This table gives calculated gap between filled and empty levels and defect formation energy for 18 point defects in crystals that contain zinc. The calculations used PBEsol and were run in VASP 6.6.1.

| crystal | crystal structure | defect | gap between filled and empty levels (eV) | defect formation energy (eV) |
|---|---|---|---|---|
| ZnHg4Te5 | R3m | Te vacancy (site 3 of 5), cell of 29 atoms | 0.000 | 1.5 |
| Mg3Zn2S5 | I4/mmm | Mg vacancy (site 2 of 2), cell of 49 atoms | 0.000 | 4.8 |
| ZnTe | zinc blende | Zn vacancy, cell of 31 atoms | 0.000 | 1.1 |
| Ti6ZnSn | P-6m2 | Ti vacancy (site 2 of 2), cell of 23 atoms | 0.000 | 2.1 |
| Na2MgZnAs2 | P-4m2 | Na-on-Mg antisite, −2% biaxial strain in the (001) plane, cell of 24 atoms | 0.000 | 1.3 |
| ZnCdTe2 | P3m1 | Zn vacancy, cell of 35 atoms | 0.000 | 2.1 |
| ZnCu2SnSe2S2 | Fmm2 | S interstitial, cell of 33 atoms | 0.000 | 1.7 |
| ZnS | R3m | Zn vacancy (site 1 of 4), cell of 31 atoms | 0.000 | 4.0 |
| Zn3Te2Se | P3m1 | Zn vacancy (site 4 of 6), cell of 35 atoms | 0.000 | 1.9 |
| Zn3Hg3Te5Se | P3m1 | Te vacancy (site 4 of 5), cell of 35 atoms | 0.000 | 1.7 |
| Zn3Cd3SeS5 | P3m1 | Cd vacancy (site 1 of 3), cell of 35 atoms | 0.000 | 3.6 |
| ZnGeAs2 | I-42d | As-on-Ge antisite, cell of 32 atoms | 0.000 | 1.0 |
| Zn3AlInO6 | R3m | O vacancy (site 4 of 6), cell of 32 atoms | 0.229 | 6.1 |
| MgZnGe2O6 | R3 | Mg interstitial, cell of 41 atoms | 0.602 | 1.9 |
| Zn2TeSe | P-4m2 | Se-on-Te antisite, cell of 32 atoms | 0.892 | -0.6 |
| Zn2Cd2SeS3 | P3m1 | Se vacancy (next to 4 Cd), cell of 47 atoms | 1.123 | 1.7 |
| MgZn2O3 | P3m1 | Mg-on-Zn antisite (site 3 of 4), cell of 36 atoms | 1.351 | -2.5 |
| ZnSiO3 | C2/m | O vacancy (site 2 of 3), cell of 29 atoms | 3.215 | 5.1 |

In this set, the defect formation energy and the gap between filled and empty levels seem to vary independently of each other. Of all entries, the O vacancy in Zn3AlInO6 has the highest defect formation energy (6.1 eV) and the Mg-on-Zn antisite in MgZn2O3 the lowest defect formation energy (-2.5 eV). We consider neutral defects only. Atoms removed or added are exchanged with the pure elements.